On the density of states near the Fermi level and work function of films that contain selenium

The following table lists 9 films that contain selenium together with their density of states near the Fermi level and work function, values that were obtained from r2SCAN calculations carried out in GPAW. The crystal structures used in these calculations had previously been relaxed with PBEsol.

| crystal | crystal structure | film | DOS within 0.2 eV of the Fermi level (states/eV per atom) | work function (eV) |
|---|---|---|---|---|
| YSe(001) | rock salt | 17.1 Å | 0.44 | 2.52 |
| ScPb2Se3(001) | – | 8 Å, Pb at the surface | 0.52 | 3.12 |
| Ta2Se(100) | P4/nmm | 8.4 Å | 0.92 | 4.07 |
| Ta4GaSe8(001) | F-43m | 5.2 Å | 0.62 | 4.76 |
| PtTeSe(11-20) | P3m1 | 9.8 Å | 0.26 | 4.78 |
| CuSe2(001) | Pa-3 | 12.1 Å | 0.56 | 5.12 |
| Te5Se2(0001) | – | 14 Å, Se at the surface | 0.33 | 5.12 |
| TlCu2Se2(101) | I4/mmm | 11.0 Å | 0.43 | 5.35 |
| Cu3Se2(100) | P-42_1m | 12.5 Å | 0.68 | 5.63 |

No clear relation between the work function and the density of states near the Fermi level emerges from these results. Ta4GaSe8(001) and PtTeSe(11-20) have nearly the same work function, 4.76 eV and 4.78 eV, yet their values of density of states near the Fermi level differ clearly, at 0.62 states/eV per atom and 0.26 states/eV per atom.